Here are 13 point defects in crystals that contain cadmium together with their defect formation energy and maximum shift of a host atom. These values are calculated, not measured: the method is PET-OMat-S, and the program is UPET.

```
crystal      crystal structure                                                                        defect  defect formation energy (eV)  max. shift of a host atom (Å)
MgCd2SeS2                   Cm  Mg interstitial, −2.4% biaxial strain in the (11-20) plane, cell of 25 atoms                           1.5                           1.73
In2CdO4                 spinel                                             Na interstitial, cell of 29 atoms                           0.4                           1.33
Cd2TeSe                    R3m        Te vacancy, −1.2% biaxial strain in the (0001) plane, cell of 27 atoms                           1.8                           0.75
Cd4Se3S                  P-43m                                                  Se vacancy, cell of 31 atoms                           2.7                           0.73
MgZnCd2S2O2               Amm2                                                  Cd vacancy, cell of 31 atoms                           4.4                           0.67
ZnCd3Se4                 P-43m                                                  Se vacancy, cell of 31 atoms                           2.5                           0.64
MgCdSe2                    R3m                          Se vacancy (next to 3 Cd and 1 Mg), cell of 27 atoms                           2.8                           0.59
CdHgTeSe                   R3m                                           Te-on-Se antisite, cell of 28 atoms                           0.1                           0.18
CaCd2As2                 P-3m1                                             Cd interstitial, cell of 31 atoms                           2.1                           0.17
Cd2SeS                    P3m1                                    Cd vacancy (site 3 of 6), cell of 35 atoms                           3.1                           0.17
Cd3HgSe4                   R3m                                           Se-on-Hg antisite, cell of 32 atoms                           1.5                           0.14
CdSnTe2                   Cmmm                             Cd-on-Te antisite (site 2 of 4), cell of 24 atoms                           1.3                           0.12
Zr5CdPb3              P6_3/mcm                                           Cd-on-Pb antisite, cell of 36 atoms                           0.7                           0.10
```

Plotting defect formation energy against maximum shift of a host atom for this table would show a scatter without a clear trend. The largest maximum shift of a host atom in the table belongs to the Mg interstitial in MgCd2SeS2 (1.73 Å). The smallest belongs to the Cd-on-Pb antisite in Zr5CdPb3 (0.10 Å). The mean maximum shift of a host atom is 1.00 Å for the 3 crystals that contain magnesium and 0.43 Å for those that do not.